The following 10 crystals that contain aluminium are listed with their volume per atom, density of states near the Fermi level, Fermi velocity and formation energy, as calculated with r2SCAN in the program VASP 6.6.1.

<table>
<tr><th>crystal</th><th>structure</th><th>volume per atom (Å³)</th><th>DOS within 0.2 eV of the Fermi level (states/eV per atom)</th><th>mean Fermi velocity (×10⁵ m/s)</th><th>formation energy (eV/atom)</th></tr>
<tr><td>Al2Rh</td><td>antifluorite</td><td>16.48</td><td>0.5</td><td>8.44</td><td>-0.73</td></tr>
<tr><td>TiAl</td><td>CsCl type</td><td>15.95</td><td>1.0</td><td>3.15</td><td>-0.31</td></tr>
<tr><td>NbAlRhW</td><td>P4mm</td><td>15.52</td><td>0.7</td><td>3.10</td><td>-0.30</td></tr>
<tr><td>AlCuPt</td><td>half-Heusler</td><td>15.50</td><td>0.4</td><td>9.32</td><td>-0.31</td></tr>
<tr><td>TaAlCuPt</td><td>F-43m</td><td>14.98</td><td>0.4</td><td>4.80</td><td>-0.45</td></tr>
<tr><td>Al3Pt</td><td>Cu3Au type</td><td>14.78</td><td>0.4</td><td>6.81</td><td>-0.51</td></tr>
<tr><td>Al2RhRu</td><td>Heusler</td><td>13.18</td><td>0.3</td><td>9.01</td><td>-1.01</td></tr>
<tr><td>NbAlCo2</td><td>Heusler</td><td>13.04</td><td>0.2</td><td>4.51</td><td>-0.49</td></tr>
<tr><td>Al2NiRu</td><td>Heusler</td><td>12.51</td><td>0.4</td><td>4.41</td><td>-0.74</td></tr>
<tr><td>AlCu3</td><td>Fm-3m</td><td>12.09</td><td>0.3</td><td>12.21</td><td>-0.19</td></tr>
</table>

Among these crystals, the volume per atom is largest for Al2Rh and smallest for AlCu3, at 16.48 Å³ and 12.09 Å³ respectively. The volume per atom generally follows the density of states near the Fermi level. A higher density of states near the Fermi level usually comes with a larger volume per atom, though not in every case. One counterexample is Al2NiRu, whose density of states near the Fermi level of 0.4 states/eV per atom is higher than that of Al2RhRu (0.3 states/eV per atom), although its volume per atom, 12.51 Å³, is smaller than the 13.18 Å³ of Al2RhRu.